For 9 crystals of space group I-4, the table gives elastic constant C12, Young's modulus and mean nearest-neighbour distance as calculated with PBEsol in VASP.

| crystal | C12 (GPa) | Young's modulus (GPa) | mean nearest-neighbour distance (Å) |
|---|---|---|---|
| AlGaAg2S4 | 65.81 | 59 | 2.327 |
| BNO4 | −7.83 | 230 | 1.396 |
| BPS4 | −2.61 | 69 | 1.946 |
| Zn4SiGeO8 | 116.10 | 109 | 1.778 |
| GaNO4 | 19.26 | 67 | 1.460 |
| Ga2HgTe4 | 19.51 | 45 | 2.661 |
| AlNO4 | 10.95 | 69 | 1.441 |
| Al2CuAgSe4 | 56.97 | 62 | 2.429 |
| ZnIn2Te4 | 24.11 | 42 | 2.696 |

Of all entries, BNO4 has the highest Young's modulus (230 GPa) and ZnIn2Te4 the lowest (42 GPa). Crystals with a higher Young's modulus mostly have a smaller mean nearest-neighbour distance. Against this tendency, BPS4 has a higher Young's modulus than GaNO4 (69 GPa against 67 GPa) and yet a larger mean nearest-neighbour distance (1.946 Å against 1.460 Å). In the series BNO4 230 GPa, AlNO4 69 GPa, GaNO4 67 GPa, one element moves down its group and the Young's modulus falls at each step.